Computed mean nearest-neighbour distance and density of crystals of three elements

For 11 crystals of three elements, the table gives the mean nearest-neighbour distance and density. The values come from calculations with PBEsol, carried out in VASP.

\begin{tabular}{lrr}
\hline
crystal & mean nearest-neighbour distance (Å) & density (g/cm³) \\
\hline
Ca3GeO (Imma) & 2.49 & 3.38 \\
Si7Ge3Sn2 (Cm) & 2.41 & 3.99 \\
TaNb2Ru9 (Cmmm) & 2.72 & 12.36 \\
FeCo12Ir (R-3) & 2.44 & 10.53 \\
Mg10ZnPb (P-62m) & 3.06 & 3.23 \\
In3Ag5Bi4 (Pmm2) & 3.00 & 9.95 \\
Pt4SeS3 (Pm-3m) & 2.52 & 12.39 \\
Ag6Au5Sb3 (P3m1) & 2.89 & 12.57 \\
Zr3NbC4 (R-3m) & 2.29 & 7.02 \\
Na4ClF3 (Pm-3m) & 2.49 & 2.48 \\
Ga2InN3 (C2/m) & 2.12 & 7.74 \\
\hline
\end{tabular}

No clear trend links the mean nearest-neighbour distance to the density here. Among these crystals, Mg10ZnPb reaches the largest mean nearest-neighbour distance. The crystal with the smallest mean nearest-neighbour distance is Ga2InN3.